**Substitution energy, density of states near the Fermi level and distance to the site's neighbours of niobium-doped crystals**

We calculated the substitution energy, density of states near the Fermi level and distance to the site's neighbours of 12 niobium-doped crystals. The method was PBE. The program was VASP. The results are collected in the table below.

<table>
<tr><th>crystal</th><th>crystal structure</th><th>defect</th><th>substitution energy (eV)</th><th>DOS within 0.4 eV of the Fermi level (states/eV per atom)</th><th>mean distance to neighbours (Å)</th></tr>
<tr><td>WN</td><td>WC type</td><td>Nb-doped, cell of 36 atoms</td><td>−2.36</td><td>0.52</td><td>2.2189</td></tr>
<tr><td>Zr2Rh3Mo</td><td>R-3m</td><td>Nb-doped, −1.5% biaxial strain in the (0001) plane, cell of 24 atoms</td><td>0.93</td><td>0.92</td><td>3.0737</td></tr>
<tr><td>MoSi2</td><td>Fmmm</td><td>Nb-doped, +0.75% biaxial strain in the (110) plane, cell of 27 atoms</td><td>0.13</td><td>0.18</td><td>2.6506</td></tr>
<tr><td>HfTiC2</td><td>R-3m</td><td>Nb-doped, cell of 28 atoms</td><td>0.06</td><td>0.17</td><td>2.2297</td></tr>
<tr><td>Hf2TaWC3</td><td>R3m</td><td>Nb-doped, cell of 28 atoms</td><td>0.12</td><td>0.47</td><td>2.2488</td></tr>
<tr><td>TiSi2</td><td>Fddd</td><td>Nb-doped, cell of 36 atoms</td><td>−0.06</td><td>0.35</td><td>2.7063</td></tr>
<tr><td>Ti2MoSi6</td><td>C222</td><td>Nb-doped, cell of 36 atoms</td><td>−0.20</td><td>0.32</td><td>2.6882</td></tr>
<tr><td>TiCuSb</td><td>P6_3/mmc</td><td>Nb-doped, cell of 36 atoms</td><td>0.64</td><td>0.96</td><td>2.9709</td></tr>
<tr><td>ZrHf2BC2</td><td>P3m1</td><td>Nb-doped, cell of 24 atoms</td><td>−0.06</td><td>0.25</td><td>2.3242</td></tr>
<tr><td>Ta2WMoN4</td><td>P-6m2</td><td>Nb-doped, cell of 32 atoms</td><td>−2.04</td><td>0.32</td><td>2.1833</td></tr>
<tr><td>RuWO5</td><td>Pmma</td><td>Nb-doped, cell of 28 atoms</td><td>−1.75</td><td>0.22</td><td>1.9414</td></tr>
<tr><td>TiAu</td><td>P4/nmm</td><td>Nb-doped, cell of 32 atoms</td><td>0.57</td><td>0.63</td><td>3.0144</td></tr>
</table>

Which crystal has the largest distance to the site's neighbours? The answer is Nb-doped Zr2Rh3Mo, with 3.0737 Å. The smallest distance to the site's neighbours is found for Nb-doped RuWO5, with 1.9414 Å. The distance to the site's neighbours and the substitution energy tend to move together. Where the distance to the site's neighbours is larger, the substitution energy is usually higher too. A few crystals may not follow this. The trend has exceptions, and Nb-doped Ti2MoSi6 and Nb-doped HfTiC2 are one example. Nb-doped Ti2MoSi6 has a larger distance to the site's neighbours than Nb-doped HfTiC2 (2.6882 Å versus 2.2297 Å). Still, the substitution energy of Nb-doped Ti2MoSi6 is lower (−0.20 eV versus 0.06 eV). The same kind of exception appears with Nb-doped TiSi2 and Nb-doped Hf2TaWC3. With 2.7063 Å, Nb-doped TiSi2 has the larger distance to the site's neighbours of the two, since Nb-doped Hf2TaWC3 has 2.2488 Å. Its substitution energy, however, is lower. It is −0.06 eV for Nb-doped TiSi2 and 0.12 eV for Nb-doped Hf2TaWC3. Now split the table into two groups. 4 crystals contain tungsten. Their mean distance to the site's neighbours is 2.1481 Å. The remaining crystals have a mean distance to the site's neighbours of 2.7073 Å. Two points about the defects. They carry no charge. Their energies are for atoms exchanged with the pure elements.